Calculated net spin moment per atom, mean nearest-neighbour distance and density of crystals of three elements

For 6 crystals of three elements we calculated the net spin moment per atom, mean nearest-neighbour distance and density with revPBE, using SIESTA 5.4.2. The results are collected in the table below. The mean atomic mass given in the table is derived from the composition alone and is not a result of the calculations.

| crystal | structure | net moment per atom (μB) | mean nearest-neighbour distance (Å) | density (g/cm³) | mean atomic mass (u) |
|---|---|---|---|---|---|
| Mn4CdO8 | C2/m | 0.1 | 1.9738 | 4.6 | 35 |
| TiIrO3 | R3c | 0.2 | 1.9999 | 8.6 | 58 |
| MnAs2O6 | P-31m | 0.6 | 1.9333 | 5.0 | 33 |
| CuSnF6 | R-3 | 0.1 | 2.0486 | 4.2 | 37 |
| CaMnO3 | Pnma | 0.6 | 2.0144 | 4.4 | 29 |
| NiWO4 | P2/c | 0.3 | 1.9031 | 7.6 | 51 |

The density broadly decreases as the mean nearest-neighbour distance increases across the table. This tendency is not without exceptions. TiIrO3 has a larger mean nearest-neighbour distance than MnAs2O6 (1.9999 Å against 1.9333 Å), yet its density is higher (8.6 g/cm³ against 5.0 g/cm³). Averaged over the 3 crystals that contain manganese, the density is 4.7 g/cm³. For the other crystals the mean is 6.8 g/cm³.